The densities of states near the Fermi level given here for 7 crystals that contain palladium are calculated values, obtained with rSCAN in VASP. The crystal structures had previously been relaxed with PBEsol. Unlike the other columns, the mean atomic mass is derived directly from the formula rather than calculated.

```
crystal    structure  mean atomic mass (u)  DOS within 0.2 eV of the Fermi level (states/eV per atom)
Co3Pd3Pt2       P4mm                 110.8                                                       0.74
La2Pd2Pb      P4/mbm                 139.6                                                       0.59
Pd3PtGe4          Pm                 100.6                                                       0.27
NiPdSi2       Pmn2_1                  55.3                                                       0.23
PdPt3Si4          Pm                 100.5                                                       0.22
NiPd5Si3        Amm2                  75.0                                                       0.21
Na2PdH2       I4/mmm                  30.9                                                       0.07
```

With 0.74 states/eV per atom, the density of states near the Fermi level of Co3Pd3Pt2 is the highest in the table. That of Na2PdH2, 0.07 states/eV per atom, is the lowest. As a rule, crystals whose density of states near the Fermi level is higher also have a higher mean atomic mass. The tendency is not followed by Co3Pd3Pt2 and La2Pd2Pb. Although the density of states near the Fermi level of Co3Pd3Pt2 is higher (0.74 states/eV per atom against 0.59 states/eV per atom), its mean atomic mass is lower than that of La2Pd2Pb (110.8 u against 139.6 u).